## Point defects in crystals that contain titanium, calculated maximum gap near the Fermi level and maximum atomic spin moment

Calculations with PBE in GPAW 26.7.0 gave the maximum gap near the Fermi level and maximum atomic spin moment of 13 point defects in crystals that contain titanium, which are listed here. The geometries used here had been relaxed with PBEsol.

\begin{tabular}{lrrrr}
\hline
crystal & crystal structure & defect & max. gap near the Fermi level (eV) & max. spin moment of an atom (μB) \\
\hline
TiP2S6 & Fdd2 & Ti interstitial, cell of 37 atoms & 0.84 & 1.0 \\
BaTi2PbO6 & Pmm2 & 16.7\% N & 0.86 & 0.3 \\
BaSrZrTiO6 & F-43m & 16.7\% N & 1.21 & 0.3 \\
TiSiO4 & F-43m & Sb-doped, cell of 24 atoms & 2.01 & 0.2 \\
CdTiO3 & R-3 & 16.7\% N & 2.03 & 0.3 \\
HfTiPb2O6 & R3m & 25\% Ag & 2.04 & 0.3 \\
HfTi3O8 & P2 & Ti vacancy (site 1 of 3), cell of 23 atoms & 2.16 & 0.4 \\
Ba2HfTiO6 & Fm-3m & Ba vacancy, cell of 39 atoms & 2.66 & 0.0 \\
CaTi4P6O24 & R-3 & Ti interstitial, cell of 36 atoms & 2.78 & 1.3 \\
ZrHfTiGeO8 & I-4 & F interstitial, cell of 25 atoms & 2.80 & 0.2 \\
Li2TiO3 & Immm & Ti vacancy, cell of 29 atoms & 2.89 & 0.3 \\
Ti3SiO8 & P-4m2 & H-doped, cell of 24 atoms & 3.23 & 0.2 \\
Mg4TiSiO8 & P3m1 & 12.5\% F & 4.30 & 0.7 \\
\hline
\end{tabular}

Within this set, the maximum atomic spin moment does not follow the maximum gap near the Fermi level in any clear way. The Ti interstitial in CaTi4P6O24 and the F interstitial in ZrHfTiGeO8 have nearly the same maximum gap near the Fermi level (2.78 eV and 2.80 eV), but their maximum atomic spin moment differs clearly: 1.3 μB against 0.2 μB. Crystals that contain silicon, 3 in number, average a maximum gap near the Fermi level of 3.18 eV. The rest average 2.03 eV.